### Computed density of states near the Fermi level and density across crystals that contain antimony

We ran LDA calculations in CP2K for 9 crystals that contain antimony, and the table shows the resulting density of states near the Fermi level and density. The mean atomic mass column needs no calculation of its own, since the formula fixes it.

```
crystal,mean atomic mass (u),DOS within 0.2 eV of the Fermi level (states/eV per atom),density (g/cm³)
AlB3Sb2N2 (P3m1),41.4,0.2,4.846
Ga2BSb2As (Imm2),78.1,0.1,5.842
GaInSbN (P3m1),80.1,0.2,6.337
ZnNiSb (half-Heusler),81.9,0.4,8.323
NiSb (zinc blende),90.2,0.8,6.895
CoSb (NiAs type),90.3,0.6,9.318
In3SbTe3Se3 (Pm),108.6,0.2,6.657
GaIn2Sb3 (P3m1),110.8,0.0,5.788
LaAgSb2 (P4/nmm),122.6,0.3,8.055
```

Looking at density and density of states near the Fermi level side by side, most crystals with a higher density also show a higher density of states near the Fermi level. One exception is Ga2BSb2As. Its density is higher than that of AlB3Sb2N2 (5.842 g/cm³ against 4.846 g/cm³), yet its density of states near the Fermi level is lower (0.1 states/eV per atom against 0.2 states/eV per atom). If you sort by density, CoSb comes out on top with 9.318 g/cm³, while AlB3Sb2N2 sits at the bottom with 4.846 g/cm³. Of the crystals in the table, 3 contain gallium. Their mean density is 5.989 g/cm³, while the rest average 7.349 g/cm³. Keep in mind that these results say nothing about whether each crystal can be made. Some are known only from calculations.